### Table of volume per atom and formation energy for crystals of three elements

We calculated the volume per atom and formation energy of 14 crystals of three elements. The method was TPSS, and the program was VASP 6.6.1. The results are in the table. The mean atomic mass was not a result of the calculations. It followed from the formula.

```json
[
  {"crystal": "SiSn2Pb", "structure": "P-4m2", "volume per atom (Å³)": 33.2, "mean atomic mass (u)": 118.18, "formation energy (eV/atom)": 0.26},
  {"crystal": "In3As2P", "structure": "Imm2", "volume per atom (Å³)": 28.3, "mean atomic mass (u)": 87.55, "formation energy (eV/atom)": -0.20},
  {"crystal": "Nb6AlIn", "structure": "Pm-3", "volume per atom (Å³)": 17.9, "mean atomic mass (u)": 87.40, "formation energy (eV/atom)": -0.09},
  {"crystal": "Sn2SeS", "structure": "P4/mmm", "volume per atom (Å³)": 26.1, "mean atomic mass (u)": 87.11, "formation energy (eV/atom)": -0.46},
  {"crystal": "Ta2NbN3", "structure": "P-6", "volume per atom (Å³)": 11.5, "mean atomic mass (u)": 82.80, "formation energy (eV/atom)": -1.20},
  {"crystal": "Ga4As3P", "structure": "Pm", "volume per atom (Å³)": 22.6, "mean atomic mass (u)": 66.83, "formation energy (eV/atom)": -0.34},
  {"crystal": "WMo2Si6", "structure": "C222", "volume per atom (Å³)": 13.3, "mean atomic mass (u)": 60.47, "formation energy (eV/atom)": -0.48},
  {"crystal": "CaSiAs2", "structure": "I-42d", "volume per atom (Å³)": 24.1, "mean atomic mass (u)": 54.50, "formation energy (eV/atom)": -0.62},
  {"crystal": "Al5Ni4Cu", "structure": "P4/m", "volume per atom (Å³)": 12.0, "mean atomic mass (u)": 43.32, "formation energy (eV/atom)": -0.58},
  {"crystal": "ZrVN2", "structure": "P-6m2", "volume per atom (Å³)": 10.3, "mean atomic mass (u)": 42.55, "formation energy (eV/atom)": -1.30},
  {"crystal": "SnSiO4", "structure": "Imm2", "volume per atom (Å³)": 21.6, "mean atomic mass (u)": 35.13, "formation energy (eV/atom)": -2.11},
  {"crystal": "Al3InO6", "structure": "C2/m", "volume per atom (Å³)": 10.9, "mean atomic mass (u)": 29.18, "formation energy (eV/atom)": -2.64},
  {"crystal": "CuPF4", "structure": "R-3m", "volume per atom (Å³)": 12.2, "mean atomic mass (u)": 28.42, "formation energy (eV/atom)": -1.24},
  {"crystal": "AlAsO4", "structure": "I-4", "volume per atom (Å³)": 17.2, "mean atomic mass (u)": 27.65, "formation energy (eV/atom)": -2.01}
]
```

We saw a tendency in the table. Where the mean atomic mass was higher, the formation energy was mostly higher too. An exception appeared with Ta2NbN3. Its mean atomic mass of 82.80 u exceeded the 60.47 u of WMo2Si6. Its formation energy of -1.20 eV/atom was nonetheless lower than that of WMo2Si6, which was -0.48 eV/atom. SnSiO4 and CuPF4 also broke the trend. The mean atomic mass of SnSiO4 was 35.13 u, and that of CuPF4 was 28.42 u. So SnSiO4 had the higher mean atomic mass. Even so, its formation energy of -2.11 eV/atom was lower than the -1.24 eV/atom of CuPF4. The formation energy was highest for SiSn2Pb (0.26 eV/atom) and lowest for Al3InO6 (-2.64 eV/atom). Among the crystals that contain oxygen, 3 in all, the formation energy averaged -2.25 eV/atom. The remaining crystals averaged -0.57 eV/atom.